We use VASP 6.6.1 with PBE+U to calculate the volume per atom, net spin moment per atom and formation energy of 17 crystals that contain lithium. The table shows the results.

```
crystal       structure  volume per atom (Å³)  net moment per atom (μB)  formation energy (eV/atom)
LiEuAs             Pnma                 22.89                     2.333                       -1.04
LiFeCuF6         P4_2nm                 11.40                     0.444                       -2.49
Li4Ti3Cr5O16         Cm                 10.29                     0.500                       -2.71
LiTiNiO4           C2/c                 10.34                     0.143                       -2.36
Li5MnCr4O10        R-3m                  9.31                     0.800                       -2.34
Li6Fe5NiO12        C2/m                  9.42                     1.083                       -1.85
LiCoF4           P2_1/c                 11.12                     0.000                       -2.57
Li5FeGe2O8           C2                 11.56                     0.313                       -2.23
Li2Mn2Ge2O7        Ama2                 14.64                     0.000                       -2.13
LiFeAg2F6        P2_1/c                 12.63                     0.500                       -2.20
Li2NiF4            Imma                 10.50                     0.286                       -2.84
Li2MnGaO4            C2                  9.40                     0.167                       -2.22
KLi7Fe2O6          C2/m                 11.72                     0.000                       -1.89
Li3TiCr3O8         C2/m                  9.95                     0.200                       -2.60
LiMn6Ag2F18        P321                 13.08                     1.000                       -2.62
Li4V3Ag2F18        C2/m                 14.39                     0.111                       -2.85
Li2V3NiO10           Pm                 12.81                     0.188                       -2.06
```

For this set of crystals, knowing the net spin moment per atom tells us little about the formation energy.